Computed ionisation energy, surface energy and electron affinity for films that contain oxygen

The ionisation energy, surface energy and electron affinity shown here for 10 films that contain oxygen come from r2SCAN calculations run in the unnamed code.

| crystal | crystal structure | film | ionisation energy (eV) | surface energy (J/m²) | electron affinity (eV) |
|---|---|---|---|---|---|
| Ba2ZrO4(100) | I4/mmm | 6.3 Å | 3.73 | 1.041 | 0.96 |
| LaSO(110) | Cmce | 8.0 Å | 3.93 | 0.973 | 1.64 |
| Ba2Sr2P2O(100) | I4/mmm | 12.1 Å | 2.25 | 0.852 | 2.11 |
| ThAgPO(100) | P4/nmm | 7.9 Å | 3.30 | 1.455 | 3.00 |
| ScInCdO4(11-20) | R3m | 8.5 Å | 5.64 | 1.132 | 3.64 |
| MgVO3(010) | Cmcm | 15.2 Å | 5.22 | 0.877 | 3.75 |
| WPbO4(001) | I4_1/a | 11.9 Å | 7.42 | 0.348 | 3.86 |
| Al3GaO6(11-20) | R-3 | 7.3 Å | 8.05 | 1.688 | 4.19 |
| Sr2ScBiO6(11-20) | R-3 | 11.6 Å | 6.19 | 1.215 | 4.55 |
| Li2NbBiO6(11-20) | R-3 | 5.2 Å | 7.05 | 0.977 | 5.35 |

Crystals with a larger electron affinity tend to have a higher ionisation energy as well. Ba2Sr2P2O(100) doesn't follow this tendency: its electron affinity is larger than that of Ba2ZrO4(100) (2.11 eV against 0.96 eV), yet its ionisation energy is lower (2.25 eV against 3.73 eV). The electron affinity ranges from 0.96 eV for Ba2ZrO4(100) up to 5.35 eV for Li2NbBiO6(11-20).